Using PBEsol in Quantum ESPRESSO 7.5, shear modulus and Grüneisen parameter were calculated for 7 crystals of space group P-43m, and the table gives the results.

| crystal | shear modulus (GPa) | Grüneisen parameter at 300 K |
|---|---|---|
| Si4GeC3 | 107 | 0.665 |
| Si7Ge | 60 | 0.465 |
| ZnBe3Se4 | 45 | 0.854 |
| Si5Sn3 | 42 | 0.557 |
| Zn3HgTe4 | 21 | 0.820 |
| Cu4I3Cl | 15 | 1.311 |
| Cu3AgI4 | 13 | 1.171 |

On the whole, the crystals with a larger Grüneisen parameter are those with a lower shear modulus, with some exceptions. Against the trend, the shear modulus of Si4GeC3 (107 GPa) is higher than that of Si7Ge (60 GPa), even though the Grüneisen parameter of Si4GeC3 is larger, 0.665 against 0.465. The 3 crystals that contain silicon have a mean shear modulus of 70 GPa, the others one of 24 GPa.